For 11 crystals of space group P4/mmm that contain oxygen, the effective electron masses were calculated with mBJ using VASP 6.6.1. The results are collected in the following table. The geometries were taken from an earlier relaxation carried out with PBEsol. The mean atomic mass requires no calculation of the crystal, as it is fixed by the chemical formula.

| crystal | mean atomic mass (u) | electron mass (mₑ) |
|---|---|---|
| SrCaZr2O6 | 41 | 0.605 |
| Lu2ScAlO6 | 52 | 0.598 |
| Sr2TiPbO6 | 53 | 0.250 |
| Ca2TiSnO6 | 34 | 0.882 |
| Sr2HfTiO6 | 50 | 0.953 |
| KSn2BiO6 | 58 | 0.399 |
| KTi2BiO6 | 44 | 0.922 |
| BaSn2PbO6 | 68 | 0.304 |
| SrCaHf2O6 | 58 | 0.618 |
| Lu8Te3SO8 | 97 | 1.092 |
| Sr2ZrTiO6 | 41 | 0.791 |

The largest effective electron mass in the table belongs to Lu8Te3SO8 (1.092 mₑ), the smallest to Sr2TiPbO6 (0.250 mₑ). No clear relation between the effective electron mass and the mean atomic mass can be seen in this table.